The table below lists the volume per atom and density of 8 crystals of space group P-43m, as calculated with PBE in VASP. Unlike the other columns, the mean atomic mass was not calculated but derived from the formula. Slightly too large volumes, and therefore slightly too low densities, are usual for PBE.

| crystal | mean atomic mass (u) | volume per atom (Å³) | density (g/cm³) |
|---|---|---|---|
| AlO4 | 18 | 12.63 | 2.392 |
| GaP4 | 39 | 26.76 | 2.403 |
| Si7N | 26 | 17.46 | 2.504 |
| SiP7 | 31 | 20.30 | 2.504 |
| Si5N3 | 23 | 12.15 | 3.117 |
| GaAl3As4 | 56 | 23.57 | 3.966 |
| Ba4Ru | 130 | 54.34 | 3.975 |
| SnSe4 | 87 | 26.86 | 5.373 |

A higher mean atomic mass tends to go with a larger volume per atom in this table. This does not hold for Si5N3 and AlO4. The mean atomic mass of Si5N3 is higher (23 u against 18 u), but its volume per atom is smaller (12.15 Å³ against 12.63 Å³). Of the crystals listed, Ba4Ru has the largest volume per atom, at 54.34 Å³, and Si5N3 the smallest, at 12.15 Å³.